### Results for point defects in crystals that contain tin: change in volume per atom, substitution energy and density of states near the Fermi level

This table contains change in volume per atom, substitution energy and density of states near the Fermi level of 9 point defects in crystals that contain tin, computed at the HSE06 level with the unnamed plane-wave code.

\begin{tabular}{lrrrrr}
\hline
crystal & crystal structure & defect & change in volume (\%) & substitution energy (eV) & DOS within 0.4 eV of the Fermi level (states/eV per atom) \\
\hline
ZrHfSn & P-62m & Na-doped, cell of 27 atoms & 0.2 & 1.7 & 0.47 \\
Au5Sn & R32 & Ta-doped, cell of 24 atoms & 0.0 & 0.7 & 0.28 \\
Ir5Sn7 & I4mm & Ru-doped, cell of 36 atoms & -0.2 & 0.4 & 0.32 \\
Cu3Sn & P6\_3/mmc & Ge-doped, cell of 24 atoms & -1.9 & 0.2 & 0.23 \\
Ti2Sn & P6\_3/mmc & Nb-doped, cell of 36 atoms & 0.3 & 0.1 & 0.51 \\
InNi3Sn2 & P6/mmm & Mg-doped, cell of 36 atoms & -0.3 & 0.0 & 0.28 \\
Pd5GeSn & P4/mmm & Mg-doped, cell of 28 atoms & -0.5 & -0.1 & 0.17 \\
IrSn2 & fluorite & Pt-doped, cell of 24 atoms & 0.5 & -0.7 & 0.33 \\
CoSn2 & I4/mcm & Ni-doped, cell of 24 atoms & 0.6 & -0.9 & 0.33 \\
\hline
\end{tabular}

- The largest change in volume per atom in the table is found for Ni-doped CoSn2 (0.6 %), the smallest for Ge-doped Cu3Sn (-1.9 %).
- Crystals with a larger change in volume per atom mostly have a higher density of states near the Fermi level as well.
- Not all crystals follow this pattern. For Ni-doped CoSn2, the change in volume per atom is 0.6 % and thus larger than the 0.3 % of Nb-doped Ti2Sn, while the density of states near the Fermi level of Ni-doped CoSn2 (0.33 states/eV per atom) is lower than that of Nb-doped Ti2Sn (0.51 states/eV per atom).